Here are Young's modulus, elastic constant C12, minimum optical phonon frequency and elastic constant C33 for 12 crystals that contain oxygen. All values come from PBE calculations run in VASP.

```
crystal              Young's modulus (GPa)  C12 (GPa)  min. optical phonon at Γ (cm⁻¹)  C33 (GPa)
LaTaSi2O8 (I-4m2)                   181.33         47                              101      429.1
GaCuO2 (P6_3/mmc)                   153.64         79                               51      445.5
Mg2In2O5 (P6_3/mmc)                 117.81        132                               38      192.3
CaTiTeO2 (P3m1)                      80.24         76                              103      130.6
ZrHfGe2O8 (I-4m2)                   222.19         73                              112      416.5
Y2O3 (P-3m1)                        116.71        138                              133      170.9
CaTiSO2 (P3m1)                      116.32        102                              163      179.7
TiO2 (rutile)                       278.41        169                              -92      471.4
Al2O3 (R-3)                         307.66        123                              266      329.3
NaLiTa2O4 (P-3m1)                   255.57        107                               53      249.0
ZnCdSn2O6 (R3)                      102.60        123                               99      162.4
Ba2SnPbO6 (P4/mmm)                  177.77         57                               72      210.9
```

- Of all crystals in the table, TiO2 has the highest elastic constant C33 (471.4 GPa) and CaTiTeO2 the lowest elastic constant C33 (130.6 GPa).
- Roughly speaking, Young's modulus follows elastic constant C33: a higher elastic constant C33 mostly goes with a higher Young's modulus.
- Compare GaCuO2 with NaLiTa2O4: elastic constant C33 is 445.5 GPa and 249.0 GPa, Young's modulus is 153.64 GPa and 255.57 GPa. So GaCuO2 has the higher elastic constant C33 but the lower Young's modulus.
- LaTaSi2O8 and Al2O3 are another exception: LaTaSi2O8 has the higher elastic constant C33 (429.1 GPa against 329.3 GPa), yet its Young's modulus is lower than that of Al2O3 (181.33 GPa against 307.66 GPa).

Phonon frequencies are listed below. Negative values are how imaginary frequencies are written here, and they mean this form of the structure isn't stable.